Calculations with PET-MAD-S 1.6 in UPET 0.3.1 were carried out for 11 crystals of three elements, and the resulting density, maximum zone-centre phonon frequency without LO shift, minimum optical phonon frequency and mean nearest-neighbour distance are collected in the table.

| crystal | density (g/cm³) | max. phonon at Γ, no LO shift (cm⁻¹) | min. optical phonon at Γ (cm⁻¹) | mean nearest-neighbour distance (Å) |
|---|---|---|---|---|
| GaAl3N4 (Pmm2) | 4.02 | 760.9 | 188.8 | 1.897 |
| BaGe2P2 (I4/mmm) | 4.78 | 185.5 | 32.0 | 2.720 |
| Cd2PI (P3m1) | 4.98 | 305.5 | 33.3 | 2.604 |
| B5As3N2 (Imm2) | 4.98 | 948.6 | 146.6 | 1.756 |
| Ge4Se3S (Pmmm) | 5.33 | 185.3 | -148.6 | 2.776 |
| Li2CuSn (F-43m) | 5.34 | 387.4 | 144.6 | 2.705 |
| Zn4Sb2S (P4/mmm) | 5.64 | 233.4 | -122.1 | 2.653 |
| CdPbTe2 (P3m1) | 5.84 | 140.2 | 15.3 | 2.915 |
| AlGa3Bi4 (P-43m) | 6.91 | 276.7 | 41.4 | 2.755 |
| TiTaS2 (Imm2) | 8.05 | 372.1 | 135.7 | 2.487 |
| Ag4PbSb2 (R-3m) | 9.05 | 133.0 | 32.3 | 2.921 |

The lowest maximum zone-centre phonon frequency without LO shift is obtained for Ag4PbSb2 (133.0 cm⁻¹) and the highest maximum zone-centre phonon frequency without LO shift for B5As3N2 (948.6 cm⁻¹). A larger mean nearest-neighbour distance mostly goes together with a lower maximum zone-centre phonon frequency without LO shift in this table. An exception is found for Li2CuSn and Cd2PI: Li2CuSn has the larger mean nearest-neighbour distance of the two (2.705 Å against 2.604 Å), yet its maximum zone-centre phonon frequency without LO shift is higher (387.4 cm⁻¹ against 305.5 cm⁻¹). A negative entry among the phonon frequencies should be read as an imaginary frequency, which means that the structure is unstable in this form.